## Computed band gap and electron affinity, films with (100) faces

Calculated band gap and electron affinity for 8 films with (100) faces are tabulated here. Method: r2SCAN, program: VASP.

```
crystal         crystal structure              film  band gap (eV)  electron affinity (eV)
HfO2(100)                P4_2/nmc             8.8 Å           3.73                   1.562
SnPb2Se3(100)                Immm             8.5 Å           1.17                   3.457
ZnO(100)                 P4_2/mnm             5.5 Å           1.83                   3.603
BaLi2GeS4(100)              I-42m            16.7 Å           2.53                   3.830
Ge2Sn(100)                   C2/m  12.6 Å, H-capped           0.40                   4.003
InHO2(100)                 Pmn2_1            10.0 Å           2.17                   4.536
InTlS2(100)                I4/mcm            15.5 Å           1.39                   4.719
GeO2(100)                  rutile             6.6 Å           3.02                   5.872
```

The band gap is largest for HfO2(100) and smallest for Ge2Sn(100), at 3.73 eV and 0.40 eV. No clear link between the electron affinity and the band gap is visible here. Mean band gap: 2.69 eV for the 4 crystals that contain oxygen, 1.37 eV for the rest.